Each of the 18 films that contain gold in the table was calculated with PBE in the unnamed code, and the columns give the resulting mean nearest-neighbour distance and density of states near the Fermi level.

```
crystal            crystal structure                     film  mean nearest-neighbour distance (Å)  DOS within 0.2 eV of the Fermi level (states/eV per atom)
CoNi2AuSi4(110)                    –   9 Å, Au at the surface                                 2.33                                                      0.281
TiZn2Ni2Au(110)                 P4mm                    4.2 Å                                 2.48                                                      0.750
NiAu(10-10)                     R-3m                    4.9 Å                                 2.50                                                      1.389
Ni2AgAu(010)                    C2/m                    5.5 Å                                 2.52                                                      1.358
CuAuPtRu(110)                   Pmm2                    4.5 Å                                 2.60                                                      1.218
Mg2Cu3Au(001)                      –  13 Å, Mg at the surface                                 2.60                                                      0.357
Cu2Au2SiSn3(010)                   –  11 Å, Si at the surface                                 2.60                                                      0.478
ZnAuPd2(101)                       –   9 Å, Au at the surface                                 2.61                                                      0.307
CuAuSn2(11-20)                 P-6m2                    6.5 Å                                 2.63                                                      0.455
Ga2InAu2(0001)              P6_3/mmc                    6.6 Å                                 2.63                                                      0.405
Cu3AuSn4(010)                   C2/m                    6.4 Å                                 2.64                                                      0.529
Al3TlAu4(100)                      –  13 Å, Tl at the surface                                 2.64                                                      0.393
Cu2Au2Sn3Pb(010)                   –  11 Å, Pb at the surface                                 2.68                                                      0.543
InAu2Pd6Sb3(100)                   –   8 Å, Au at the surface                                 2.72                                                      0.607
Ba2AuPtAs2(11-20)              P-6m2                    8.9 Å                                 2.74                                                      0.605
Hf4CuAuPt2(110)                    –   9 Å, Au at the surface                                 2.79                                                      0.848
In3Ag2Au3Pd4(010)               Imm2                   18.9 Å                                 2.85                                                      0.385
Zr2Au(100)                    I4/mmm                    5.0 Å                                 2.90                                                      1.419
```

Of all entries, Zr2Au(100) has the highest density of states near the Fermi level, 1.419 states/eV per atom, and CoNi2AuSi4(110) the lowest, 0.281 states/eV per atom. No clear tendency links the mean nearest-neighbour distance of these crystals to their density of states near the Fermi level. The density of states near the Fermi level of TiZn2Ni2Au(110) is 0.750 states/eV per atom and that of NiAu(10-10) is 1.389 states/eV per atom, although their mean nearest-neighbour distance is nearly the same: 2.48 Å against 2.50 Å.